With WC in Quantum ESPRESSO, we calculate the minimum direct gaps of 15 crystals that contain cadmium and list them below. The structures come from an earlier relaxation with PBEsol. The formula fixes the mean atomic mass, so no calculation enters it.

```
crystal      structure  mean atomic mass (u)  minimum direct gap (eV)
Mg4CdO5           Immm                  29.0                     2.75
CdAs2O6          P-31m                  39.8                     2.43
Ta2Cd2O7         Fd-3m                  63.5                     2.37
ZnAl4CdO8           Cm                  29.6                     1.95
CdZnS2            P3m1                  60.5                     1.30
ZnCdSn2O6           R3                  51.1                     1.24
MgCd3Se2S2          Cm                  72.9                     0.96
Mg2Cd3TeS4       I-4m2                  64.2                     0.91
Ga2CdGeN4          I-4                  47.6                     0.84
Be2Cd3TeS4       I-4m2                  61.1                     0.71
Ca2MgCdI2N2       Cmm2                  62.3                     0.65
GaInCdO4           R3m                  51.6                     0.61
CdS          NiAs type                  72.2                     0.61
ZnCd2SeS2         P3m1                  72.2                     0.54
Cd4TeSe2S        P-42m                  95.9                     0.38
```

Crystals with a higher mean atomic mass mostly have a smaller minimum direct gap. Ta2Cd2O7 and Ga2CdGeN4 break the tendency. The mean atomic mass is higher for Ta2Cd2O7 (63.5 u, against 47.6 u), while the minimum direct gap is larger for Ta2Cd2O7 (2.37 eV, against 0.84 eV).